# The density of states near the Fermi level, mean nearest-neighbour distance and work function of films with (110) faces that contain molybdenum

In this section we turn to 14 films with (110) faces that contain molybdenum, whose density of states near the Fermi level, mean nearest-neighbour distance and work function were calculated with r2SCAN using the unnamed plane-wave code and are set out in the table below.

| crystal | crystal structure | film | DOS within 0.2 eV of the Fermi level (states/eV per atom) | mean nearest-neighbour distance (Å) | work function (eV) |
|---|---|---|---|---|---|
| MoB4(110) | Immm | 12.6 Å | 0.2 | 1.84 | 5.12 |
| Fe3Co5Mo2(110) | – | 10 Å, Mo at the surface | 0.6 | 2.40 | 4.77 |
| Ta10CoPtMo8(110) | – | 9 Å, Pt at the surface | 0.7 | 2.68 | 4.77 |
| Ta5CoMo4(110) | P4/mmm | 9.0 Å | 0.8 | 2.66 | 4.71 |
| TaNb4Mo5(110) | P4/mmm | 6.8 Å | 1.1 | 2.74 | 4.63 |
| Nb4WMo5(110) | P4/mmm | 6.8 Å | 1.1 | 2.72 | 4.62 |
| Ta4WMo5(110) | P4/mmm | 4.5 Å | 1.2 | 2.63 | 4.57 |
| Mo(110) | bcc | 20.1 Å | 0.7 | 2.69 | 4.57 |
| TiNb2Mo3(110) | P4/mmm | 9.0 Å | 1.0 | 2.68 | 4.52 |
| WMoN(110) | Imma | 7.5 Å | 0.5 | 2.02 | 4.30 |
| TiMo6(110) | C2/m | 8.6 Å | 0.9 | 2.58 | 4.26 |
| Ru2Mo(110) | C2/m | 10.5 Å | 0.9 | 2.54 | 4.12 |
| TaMoN(110) | P4/nmm | 4.3 Å | 0.5 | 2.15 | 3.78 |
| WMoN2(110) | Pmm2 | 5.0 Å | 0.5 | 2.07 | 3.75 |

- As far as this set of crystals is concerned, the mean nearest-neighbour distance gives no clear indication of the work function.
- The largest work function in the table belongs to MoB4(110) and the smallest to WMoN2(110), the two values being 5.12 eV and 3.75 eV.
- The 3 crystals that contain nitrogen have a mean work function of 3.94 eV, whereas the others average 4.61 eV.